For 8 crystals of space group P6_3mc, we calculated the band gap, effective electron mass and mean nearest-neighbour distance with PBE in SIESTA, and the results are collected in the table below. The column of mean atomic masses follows from the composition alone and required no calculation. Compared with measured band gaps, those obtained with PBE are usually smaller.

```
crystal   mean atomic mass (u)  band gap (eV)  electron mass (mₑ)  mean nearest-neighbour distance (Å)
H4NF                         6          6.115                 0.6                               1.1648
PH4F                         9          5.725                 0.5                               1.5124
Si2GeC3                     27          1.903                 0.4                               1.9148
BaGeO3                      52          3.012                 0.4                               2.1438
Mg3Te2Se                    68          2.002                 0.2                               2.7119
Zn3Te2Se                    88          0.812                 0.1                               2.5742
BaIn2SbP                   104          0.416                 0.3                               2.9097
CdPbSeS                    108          1.167                 0.2                               2.7142
```

- Among the crystals listed, the largest effective electron mass is found for H4NF, at 0.6 mₑ, while Zn3Te2Se has the smallest, at 0.1 mₑ.
- There is a clear tendency for the effective electron mass to be smaller in crystals whose mean atomic mass is higher.
- For BaIn2SbP and Mg3Te2Se, the trend does not hold: the mean atomic mass is 104 u for BaIn2SbP and 68 u for Mg3Te2Se, whereas the effective electron mass is 0.3 mₑ and 0.2 mₑ, respectively, so the effective electron mass of BaIn2SbP is larger.
- Separating the 3 crystals that contain selenium from the rest gives mean effective electron masses of 0.2 mₑ and 0.4 mₑ, respectively.